### Sheets that contain sulfur: mean nearest-neighbour distance, energy above the bulk and minimum direct gap

This page collects the calculated mean nearest-neighbour distance, energy above the bulk and minimum direct gap of 12 sheets that contain sulfur, obtained with rev-vdW-DF2 in VASP 6.6.1.

| crystal | form | mean nearest-neighbour distance (Å) | energy above the bulk (J/m²) | minimum direct gap (eV) |
|---|---|---|---|---|
| Sn3Se5S | single layer | 2.6779 | 0.3 | 1.12 |
| ZrHfS4 | 2 layers | 2.5462 | 0.3 | 1.04 |
| GeSnSe2S2 | single layer | 2.5301 | 0.3 | 0.40 |
| W2TeSe2S | 2 layers | 2.5130 | 0.4 | 0.77 |
| W4Se7S | 2 layers | 2.5001 | 0.4 | 1.36 |
| W2SnSe2S4 | single layer | 2.4696 | 0.4 | 0.48 |
| W2MoSe2S4 | 2 layers | 2.4380 | 0.4 | 1.63 |
| MoS2 | 5 layers | 2.4091 | 0.4 | 1.69 |
| PtS2 | 2 layers | 2.3977 | 0.4 | 1.27 |
| PdPt3S8 | single layer | 2.3940 | 0.3 | 1.39 |
| GaS | 3 layers | 2.3508 | 0.3 | 1.76 |
| Cu2WS4 | 2 layers | 2.2659 | 0.3 | 1.90 |

In most cases, a crystal with a larger minimum direct gap has a smaller mean nearest-neighbour distance. Sn3Se5S and W2SnSe2S4 are an exception. With 1.12 eV against 0.48 eV, Sn3Se5S has the larger minimum direct gap, yet its mean nearest-neighbour distance of 2.6779 Å is larger than the 2.4696 Å of W2SnSe2S4.

Mean minimum direct gap: 0.67 eV for the 3 crystals that contain tin, 1.42 eV for the others. Cu2WS4 tops the table in minimum direct gap with 1.90 eV, while GeSnSe2S2 is at the bottom with 0.40 eV.